**Calculated outward shift of the neighbours and maximum shift of a host atom for point defects in crystals that contain tellurium**

The table listed the outward shift of the neighbours and maximum shift of a host atom of 10 point defects in crystals that contain tellurium, calculated with bond-order in LAMMPS.

| crystal | crystal structure | defect | mean outward shift of neighbours (Å) | max. shift of a host atom (Å) |
|---|---|---|---|---|
| ZnCd5Te6 | P31m | Zn-on-Cd antisite (site 2 of 2), cell of 36 atoms | -0.14 | 0.147 |
| Cd3TeSe2 | P3m1 | Cd vacancy (site 6 of 6), cell of 35 atoms | 0.12 | 0.136 |
| Cd2TeSe | R3m | Se-on-Te antisite, cell of 28 atoms | -0.14 | 0.141 |
| Zn2CdTe3 | P3m1 | Cd-on-Zn antisite (site 1 of 2), cell of 24 atoms | 0.12 | 0.130 |
| ZnTe | I-4m2 | Zn vacancy, −1% biaxial strain in the (001) plane, cell of 31 atoms | -0.15 | 0.152 |
| Zn3CdTe4 | P3m1 | Zn vacancy (site 2 of 3), cell of 31 atoms | 0.11 | 0.123 |
| Cd8Te3Se5 | Cm | Cd vacancy (site 7 of 8), cell of 31 atoms | 0.08 | 0.114 |
| Cd5Te3Se2 | Cm | Se-on-Te antisite (site 2 of 3), cell of 30 atoms | -0.14 | 0.158 |
| ZnCdTe2 | I-42d | Cd vacancy, cell of 31 atoms | 0.05 | 0.070 |
| ZnCd3Te4 | Amm2 | Zn vacancy, cell of 31 atoms | 0.15 | 0.200 |

In these data, the maximum shift of a host atom did not follow the outward shift of the neighbours in any recognisable way. The Zn vacancy in ZnCd3Te4 showed the largest outward shift of the neighbours in the table (0.15 Å), while the smallest outward shift of the neighbours, -0.15 Å, was found for the Zn vacancy in ZnTe.